### Results for crystals that contain lithium: band gaps

Calculated band gaps for 10 crystals that contain lithium are given in the table. The calculations used r2SCAN+D3(BJ) as implemented in GPAW 26.7.0. Before these calculations, the structures were relaxed with a different method, PBE. Note that the mean atomic mass column comes from the chemical formula, not from the calculations. It should be kept in mind that such calculations do not show whether every one of these crystals can be made. Some are known only as hypothetical structures.

| crystal | structure | band gap (eV) | mean atomic mass (u) |
|---|---|---|---|
| LiInF4 | R-3m | 4.554 | 33.0 |
| NaLiC2 | Imm2 | 3.780 | 13.5 |
| NaLiO | half-Heusler | 3.523 | 15.3 |
| Ba2NaLiH6 | Fm-3m | 2.645 | 31.1 |
| NaSr2LiH6 | Fm-3m | 2.319 | 21.1 |
| LiLaSn2O6 | Fm-3m | 2.207 | 47.9 |
| Cs2LiInBr6 | Fm-3m | 2.080 | 86.7 |
| LiZnP | half-Heusler | 1.626 | 34.4 |
| Li2SnPb | Heusler | 0.000 | 84.9 |
| Li2PbPN | P4/mmm | 0.000 | 53.2 |

As a rule, though not without exceptions, a higher mean atomic mass goes together with a smaller band gap in this table. Compare LiInF4 with NaLiO. The mean atomic mass is 33.0 u for LiInF4 and 15.3 u for NaLiO, so it is higher for LiInF4, yet the band gap of LiInF4, 4.554 eV, is larger than the 3.523 eV of NaLiO. For the 4 crystals that contain sodium, the band gap averages 3.067 eV. The remaining crystals average 1.744 eV.